# Calculated effective hole mass and effective electron mass of crystals that contain germanium

I run GFN1-xTB calculations in tblite for 13 crystals that contain germanium, and the table shows the resulting effective hole mass and effective electron mass.

| crystal | structure | hole mass (mₑ) | electron mass (mₑ) |
|---|---|---|---|
| SiGe | C2/m | 0.2 | 0.32 |
| Si9Ge5 | R3m | 0.2 | 0.33 |
| Si16Ge3C | P1 | 0.3 | 0.43 |
| GeC | zinc blende | 0.4 | 0.36 |
| GeSiC2 | R3m | 0.5 | 0.34 |
| GeSnC14 | P-4m2 | 0.5 | 0.54 |
| GeSnC14 | Amm2 | 0.6 | 0.67 |
| Si4GeC5 | Cm | 0.7 | 0.41 |
| Si3Ge2PbC6 | P31m | 0.9 | 0.97 |
| Si4GeSnC6 | Cm | 0.9 | 0.45 |
| GeSnC14 | Imm2 | 0.9 | 0.74 |
| Si2Ge2PbC5 | R3m | 1.0 | 0.61 |
| Si4GePbN8 | I-4 | 1.9 | 0.85 |

The effective hole mass and the effective electron mass mostly go together. A larger effective hole mass usually comes with a larger effective electron mass. Si4GeSnC6 and GeSnC14 (Amm2) go against this: Si4GeSnC6 has the larger effective hole mass (0.9 mₑ against 0.6 mₑ), yet its effective electron mass is smaller, 0.45 mₑ against 0.67 mₑ. GeSiC2 and Si16Ge3C break the trend too: GeSiC2 has the larger effective hole mass (0.5 mₑ against 0.3 mₑ), yet its effective electron mass of 0.34 mₑ is smaller than the 0.43 mₑ of Si16Ge3C. The effective electron mass is largest for Si3Ge2PbC6, at 0.97 mₑ, and smallest for SiGe, at 0.32 mₑ. Keep in mind that calculations like these say nothing about whether each crystal can be made. Some exist only on paper.